I ran PBE calculations in CP2K 2026.2 on 7 crystals that contain oxygen to get their mean nearest-neighbour distance and band gap. The table gives the results. The mean atomic mass is not a result of the calculations. It follows directly from the formula.

```
crystal     structure  mean nearest-neighbour distance (Å)  band gap (eV)  mean atomic mass (u)
LiVO3            C2/c                                 1.76           2.38                    21
Na2ZrAlBO6        R3m                                 1.79           2.97                    25
ScGaSi2O7          C2                                 1.71           3.94                    26
SrTiAl2O6      P4/mmm                                 1.98           0.37                    29
Ti2NbWO8         Immm                                 1.98           0.00                    42
SnTeO4           Cmmm                                 2.14           0.48                    52
MgMoPb2O6        I4/m                                 2.10           1.45                    63
```

On the whole, the mean nearest-neighbour distance is smaller where the band gap is larger. SnTeO4 does not fit this: its band gap is larger than that of Ti2NbWO8 (0.48 eV against 0.00 eV), yet its mean nearest-neighbour distance is larger (2.14 Å against 1.98 Å). The band gap ranges from 0.00 eV for Ti2NbWO8 to 3.94 eV for ScGaSi2O7.